## Values of distance to the site's neighbours and change in volume per atom for iodine-doped crystals

Each of the 15 iodine-doped crystals below is given with its distance to the site's neighbours and change in volume per atom. These were calculated with PBEsol in the unnamed code.

| crystal | crystal structure | defect | mean distance to neighbours (Å) | change in volume (%) |
|---|---|---|---|---|
| TiSe | NiAs type | I-doped, cell of 36 atoms | 2.7237 | 1.40 |
| Zn3Al2Se6 | R3 | I-doped, cell of 44 atoms | 2.8928 | 1.82 |
| BeSe | zinc blende | I-doped, cell of 54 atoms | 2.4911 | 1.01 |
| Cu2ZnSnSe4 | I-4 | I-doped, cell of 40 atoms | 2.7639 | 1.94 |
| CdSe | rock salt | I-doped, cell of 32 atoms | 2.9895 | 2.05 |
| HgTe | P3_221 | I-doped, +2.25% biaxial strain in the (0001) plane, cell of 24 atoms | 2.9671 | 1.61 |
| CdS | wurtzite | I-doped, cell of 48 atoms | 2.9571 | 2.35 |
| Hf5Te4 | I4/m | I-doped, cell of 27 atoms | 2.9516 | −0.07 |
| Mg2GaCuSe4 | I-42m | I-doped, cell of 40 atoms | 2.8233 | 2.32 |
| ThBaTe4 | C2/m | I-doped, cell of 36 atoms | 3.2743 | 0.38 |
| Ge2TeS | Cm | I-doped, −2% biaxial strain in the (100) plane, cell of 36 atoms | 2.9464 | 2.94 |
| GaTe | rock salt | I-doped, cell of 32 atoms | 3.0137 | 1.05 |
| CdPb4Te5 | I4/m | I-doped, cell of 40 atoms | 3.3382 | 0.55 |
| MgSe | R3m | I-doped, cell of 24 atoms | 3.0225 | 2.81 |
| ZrTe | WC type | I-doped, cell of 36 atoms | 2.9140 | 0.09 |

The change in volume per atom ranges from −0.07 % for I-doped Hf5Te4 to 2.94 % for I-doped Ge2TeS. No clear link between distance to the site's neighbours and change in volume per atom appears in these data.